## Volume per atom and density across crystals that contain sulfur

The table below lists the volume per atom and density of 6 crystals that contain sulfur, calculated with rev-vdW-DF2 in VASP 6.6.1. The mean atomic mass needs no calculation, since the formula alone fixes it.

```
crystal           mean atomic mass (u)  volume per atom (Å³)  density (g/cm³)
Sn6S (P-31c)                     106.3                26.265            6.723
SnS (Cmce)                        75.4                25.190            4.970
TiSn2Se5S (P3m1)                  79.1                24.275            5.413
GeS (P6_3mc)                      52.3                22.319            3.894
RuS4 (C2/c)                       45.9                21.457            3.549
CrWSn2S8 (Pmm2)                   60.8                20.078            5.029
```

Of all the crystals listed, Sn6S comes out with the highest density (6.723 g/cm³), while RuS4 has the lowest (3.549 g/cm³). The mean atomic mass mostly rises along with the density. It does not hold for CrWSn2S8 and SnS. Here the crystal with the higher density, CrWSn2S8 (5.029 g/cm³ against 4.970 g/cm³), is also the one whose mean atomic mass is lower (60.8 u against 75.4 u). To get a density, divide the mean atomic mass (in u) by the volume per atom (in Å³) and multiply by 1.6605. The result is in g/cm³.